The table covers 12 crystals that contain antimony. Its columns give the mean nearest-neighbour distance, formation energy, density and maximum zone-centre phonon frequency without LO shift. Every value comes from a calculation with PET-OMat-S in UPET.

| crystal | structure | mean nearest-neighbour distance (Å) | formation energy (eV/atom) | density (g/cm³) | max. phonon at Γ, no LO shift (cm⁻¹) |
|---|---|---|---|---|---|
| Li6SbN | P-6m2 | 2.25 | -0.31 | 2.52 | 568.98 |
| Rb4CuSbBr3 | P-6m2 | 3.30 | -1.11 | 2.97 | 363.20 |
| Ca2SbBr | P-6m2 | 3.07 | -1.33 | 3.06 | 195.98 |
| AlGaSbP3 | P3m1 | 2.43 | -0.16 | 3.59 | 430.60 |
| Mg4PbSb2P2 | P4/mmm | 2.71 | -0.23 | 4.08 | 356.37 |
| Rb2Mg2BiSb | P4mm | 3.25 | -0.51 | 4.23 | 238.52 |
| Al4Ga4SbN7 | Cm | 1.96 | -0.61 | 4.87 | 764.41 |
| CdSnSbP | R3m | 2.62 | -0.04 | 5.09 | 302.00 |
| Al2Ga3Sb2N3 | R3m | 2.11 | -0.27 | 5.26 | 636.68 |
| GaIn4Sb2As3 | R3m | 2.67 | -0.18 | 5.33 | 231.91 |
| Ga2InSb2N | P3m1 | 2.42 | 0.27 | 5.56 | 497.99 |
| Ni3Cu3Sb2 | Pmm2 | 2.61 | -0.02 | 9.25 | 227.93 |

The formation energy is highest for Ga2InSb2N and lowest for Ca2SbBr. The values are 0.27 eV/atom and -1.33 eV/atom. Where the density is higher, the formation energy is mostly higher too. Al4Ga4SbN7 and AlGaSbP3 break the tendency. With 4.87 g/cm³, the density of Al4Ga4SbN7 is higher than the 3.59 g/cm³ of AlGaSbP3. Its formation energy, -0.61 eV/atom, is lower than the -0.16 eV/atom of AlGaSbP3. Ca2SbBr and Li6SbN form another exception. Ca2SbBr has the higher density, 3.06 g/cm³ against 2.52 g/cm³. Its formation energy is nonetheless lower, -1.33 eV/atom against -0.31 eV/atom.